Computed shear modulus, Poisson's ratio and maximum zone-centre phonon frequency without LO shift of crystals that contain tellurium

Calculated shear modulus, Poisson's ratio and maximum zone-centre phonon frequency without LO shift for 17 crystals that contain tellurium are given in the table. The calculations used PET-OMAD-S as implemented in UPET.

```
crystal      structure  shear modulus (GPa)  Poisson's ratio  max. phonon at Γ, no LO shift (cm⁻¹)
Mg2TeS            P3m1                 11.2             0.38                                 337.6
NbCu3Te4         I-42m                 10.9             0.42                                 242.3
Zn4TeSe2S         Amm2                 26.6             0.31                                 280.5
Cu3SbTe4         P-43m                 14.0             0.37                                 166.3
MgPb4TeSe4         R3m                 22.6             0.29                                 221.9
BeCd4Te3Se2         Cm                 16.9             0.34                                 471.8
Hg5TeSe4          Imm2                 13.2             0.37                                 172.3
Sn4TeS3           R-3m                 23.4             0.31                                 217.3
CdSnTeSe          P3m1                  6.7             0.40                                 147.6
CdPb2TeSe2        Immm                 20.6             0.32                                 132.6
Mg3Te2Se          P3m1                 11.2             0.36                                 294.6
Hg5Te4S           Imm2                 12.6             0.36                                 238.2
Zn3Cd2TeS4         R3m                 20.2             0.35                                 330.5
Ga4Te3Se3           C2                 17.7             0.22                                 244.6
NbGaTe2          P-3m1                 15.7             0.33                                 226.5
Cd3HgTe4         P-4m2                 12.5             0.36                                 154.1
Al2HgTe4           I-4                 17.5             0.25                                 330.4
```

The highest shear modulus in the table belongs to Zn4TeSe2S (26.6 GPa), and the lowest to CdSnTeSe (6.7 GPa). On the whole, the Poisson's ratio runs against the shear modulus: where the shear modulus is higher, the Poisson's ratio is usually lower. This does not hold for Zn4TeSe2S and Ga4Te3Se3. Although the shear modulus of Zn4TeSe2S is higher (26.6 GPa compared with 17.7 GPa), its Poisson's ratio is higher (0.31 compared with 0.22). Likewise, CdPb2TeSe2 has a higher shear modulus than Al2HgTe4 (20.6 GPa compared with 17.5 GPa), while the Poisson's ratio of CdPb2TeSe2, 0.32, is higher than the 0.25 found for Al2HgTe4.